Here the calculated mean nearest-neighbour distance and minimum direct gap are shown for 17 single layers. The values come from GFN1-xTB calculations carried out in tblite.

```
crystal	mean nearest-neighbour distance (Å)	minimum direct gap (eV)
Ag2IBr	2.8259	2.94
Zr3Se5S	2.6180	0.70
Cu2IBr	2.6018	3.59
ZrPtSe4	2.5799	0.37
Pt3SnSe8	2.5261	1.24
Zr3SnS8	2.5108	0.53
Zr2TiSe3S3	2.4945	0.38
ZrW2Se3S3	2.4940	0.64
Mo3TeS5	2.4815	1.31
ZrWSeS3	2.4800	0.29
TiSe2	2.4749	0.55
Zr2PtSnS8	2.4704	0.80
W3MoSeS7	2.4275	1.90
Pt3SnS8	2.4038	1.66
BAs	1.9330	0.47
GeC	1.8917	2.38
BP	1.8649	0.85
```

Of the crystals in the table, Cu2IBr has the largest minimum direct gap, at 3.59 eV, and ZrWSeS3 has the smallest, at 0.29 eV. For these crystals, the mean nearest-neighbour distance does not follow the minimum direct gap in any clear way. The 7 crystals that contain zirconium have a mean minimum direct gap of 0.53 eV, against 1.69 eV for the rest.